We calculated the volume per atom, band gap on the k-point mesh and formation energy of 11 crystals that contain magnesium. The calculations used PBE+U and were run in VASP. Gaps under 0.1 eV are given as zero. The mean atomic mass column is not computed. It is fixed by the chemical formula.

```
crystal,volume per atom (Å³),mean atomic mass (u),gap on the k-point mesh (eV),formation energy (eV/atom)
Mg3MnNi3O8 (R-3m),9.98,29,2.2,-2.129
NaMgVO4 (Cmcm),12.42,23,3.6,-2.592
Gd2MgNi2 (P4/mbm),20.81,91,0.0,-0.327
MgFe6O8 (Fm-3m),13.90,32,0.0,-1.592
MgTl2FeF7 (Imma),15.93,57,2.8,-2.774
SmEu2Mg4Al7 (Immm),22.87,53,0.0,-0.213
EuMg3Ge3 (Cmcm),23.19,63,0.0,-0.383
Mg2Ni2OF6 (Fd-3m),11.20,27,3.5,-2.732
Gd4MgRh (F-43m),28.24,126,0.0,-0.338
Mg2CrP2O9 (Iba2),13.26,22,0.9,-2.734
MgCo2SnO6 (Amm2),11.56,36,0.7,-1.657
```

In general, a larger band gap on the k-point mesh goes with a lower formation energy. An exception to the trend: NaMgVO4 has a larger band gap on the k-point mesh than MgTl2FeF7 (3.6 eV against 2.8 eV), but a higher formation energy (-2.592 eV/atom against -2.774 eV/atom).